Crystals that contain silver compared by formation energy and density

For 12 crystals that contain silver, the following table gives the formation energy and density as calculated with PBEsol in VASP. We did not calculate the mean atomic mass. It is simply worked out from the chemical formula.

```
crystal               formation energy (eV/atom)  density (g/cm³)  mean atomic mass (u)
InAg2Au2 (P3m1)                            0.009            13.47                   145
Cd4Ag5 (I4/mmm)                           -0.059            10.09                   110
LiYAgP2 (Pmmm)                            -0.747             5.30                    53
Na2NbAg4BiTe8 (Amm2)                      -0.132             5.50                   113
LiGaAg2 (Heusler)                         -0.241             7.97                    73
Mn2GaAgTe4 (I-42m)                        -0.062             5.55                   100
SrAg2S2 (P-3m1)                           -0.915             5.73                    73
CuAg2Rh (Cmmm)                             0.201            10.90                    96
InNi2AgSb (P3m1)                          -0.146             9.19                    92
MgZnAg6 (P4/mmm)                          -0.106             9.31                    92
Nb5Ag3 (C2/m)                              0.293             9.48                    99
Al8Cu3Ag (C222)                           -0.119             4.69                    43
```

- No crystal here goes above the formation energy of Nb5Ag3, which is 0.293 eV/atom, or below that of SrAg2S2, which is -0.915 eV/atom.
- A higher formation energy mostly goes with a higher density here, although the trend is not strict.
- Not every crystal fits, though. Al8Cu3Ag has a higher formation energy than SrAg2S2 (-0.119 eV/atom against -0.915 eV/atom), yet a lower density (4.69 g/cm³ against 5.73 g/cm³).
- Mn2GaAgTe4 and InNi2AgSb also go against the trend: Mn2GaAgTe4 has the higher formation energy (-0.062 eV/atom against -0.146 eV/atom), yet its density of 5.55 g/cm³ is lower than the 9.19 g/cm³ of InNi2AgSb.